### On the density and volume per atom of crystals of three elements

Here we turn to 11 crystals of three elements. Their density and volume per atom, as listed in the table, come from calculations with PBE performed in the unnamed code. The column for mean atomic mass stands apart from the others, being derived from the formula rather than calculated. As a rule, PBE overestimates volumes slightly, so the calculated densities are slightly lower than measured.

```
crystal	structure	density (g/cm³)	mean atomic mass (u)	volume per atom (Å³)
Nb3MoTe8	P-6m2	6.8	116.3	28.4
Al3BAs4	P3m1	3.8	48.9	21.1
ScPt3S	P4mm	12.1	132.5	18.1
Mg3Cd2Te5	R3m	4.4	93.6	35.2
Rb2BaS2	P-3m1	3.4	74.5	36.4
BeCd2S3	I-4m2	4.2	55.0	21.6
GaB2As3	I-4m2	5.2	52.7	16.8
K3TaO3	Cmcm	3.6	49.5	23.0
Pd2Bi2Te	R-3m	9.8	151.7	25.7
ZrTi3C4	I4/mmm	5.4	35.4	11.0
Mg3Si2N	P6/mmm	1.3	23.8	30.3
```

The highest density in the table, 12.1 g/cm³, belongs to ScPt3S, whereas Mg3Si2N has the lowest, 1.3 g/cm³. Crystals with a higher mean atomic mass tend to have a higher density as well. The tendency is not without exceptions. Thus Rb2BaS2 has a higher mean atomic mass than ZrTi3C4 (74.5 u against 35.4 u), yet its density is lower: 3.4 g/cm³ compared with 5.4 g/cm³. Why Rb2BaS2 is less dense than ZrTi3C4 despite its heavier atoms follows from the volumes per atom, 36.4 Å³ and 11.0 Å³. Density equals mean atomic mass over volume per atom, and the greater volume in Rb2BaS2 outweighs the greater mass.